Table of ionisation energy, minimum direct gap and electron affinity for films with (110) faces

For 8 films with (110) faces, the ionisation energy, minimum direct gap and electron affinity below were calculated with HSE06 in VASP. The structures were relaxed beforehand with PBE.

| crystal | crystal structure | film | ionisation energy (eV) | minimum direct gap (eV) | electron affinity (eV) |
|---|---|---|---|---|---|
| Ga2BiSb(110) | I-42d | 6.7 Å | 4.61 | 0.595 | 4.229 |
| ZnTe(110) | zinc blende | 8.7 Å | 5.76 | 2.623 | 3.137 |
| SiC(110) | zinc blende | 12.4 Å, H-capped | 5.70 | 2.761 | 2.947 |
| GaN(110) | zinc blende | 6.4 Å | 6.55 | 2.799 | 3.883 |
| MgTe(110) | zinc blende | 11.5 Å | 6.36 | 3.236 | 3.129 |
| MgO(110) | – | 10 Å, Mg at the surface | 5.74 | 3.430 | 2.310 |
| Li2S(110) | antifluorite | 4.0 Å | 5.95 | 4.395 | 1.598 |
| SiO2(110) | rutile | 6.0 Å | 9.46 | 5.813 | 3.644 |

The ionisation energy tends to be higher where the minimum direct gap is larger. One exception: MgO(110) has a larger minimum direct gap than GaN(110) (3.430 eV against 2.799 eV), while its ionisation energy is lower (5.74 eV against 6.55 eV). The ionisation energy ranges from 4.61 eV for Ga2BiSb(110) to 9.46 eV for SiO2(110).